**Computed density, volume per atom and formation energy for crystals of space group P6_3/mmc**

I calculated the density, volume per atom and formation energy of 12 crystals of space group P6_3/mmc with mBEEF, using VASP 6.6.1, and collect the results in the table below. Unlike the other columns, the mean atomic mass is not a result of the calculations but is fixed by the formula.

| crystal | density (g/cm³) | volume per atom (Å³) | mean atomic mass (u) | formation energy (eV/atom) |
|---|---|---|---|---|
| OsB2 | 13.3 | 8.84 | 70.62 | -0.1124 |
| Cu3Au | 12.6 | 12.75 | 96.90 | -0.0737 |
| Ta2Al3Ir | 11.8 | 14.94 | 105.84 | -0.6228 |
| Ta2Al3Pt | 11.7 | 15.07 | 106.32 | -0.7073 |
| Ta2Al3Rh | 10.1 | 14.93 | 90.96 | -0.6202 |
| Cu3Pd | 10.1 | 12.27 | 74.26 | -0.1039 |
| Ta2Al3Ni | 9.7 | 14.31 | 83.59 | -0.5044 |
| RuB2 | 7.8 | 8.73 | 40.90 | -0.2325 |
| AlAuS2 | 6.2 | 19.39 | 72.02 | -0.8350 |
| AlAgS2 | 4.2 | 19.75 | 49.74 | -0.8490 |
| AlCuS2 | 3.4 | 18.67 | 38.66 | -0.8205 |
| LiAlS2 | 2.1 | 19.22 | 24.51 | -1.2072 |

In this set, the volume per atom is largest for AlAgS2 and smallest for RuB2, at 19.75 Å³ and 8.73 Å³ respectively. On the whole, the formation energy falls as the volume per atom rises: where the volume per atom is larger, the formation energy is mostly lower. An exception is Cu3Au: its volume per atom of 12.75 Å³ is larger than that of RuB2 (8.73 Å³), but its formation energy is higher, -0.0737 eV/atom compared with -0.2325 eV/atom. I find a mean volume per atom of 19.26 Å³ for the 4 crystals that contain sulfur, and of 12.73 Å³ for the rest. The series AlCuS2 18.67 Å³, AlAgS2 19.75 Å³, AlAuS2 19.39 Å³ differs only in one element, taken down a group, but the volume per atom shows no steady trend along it.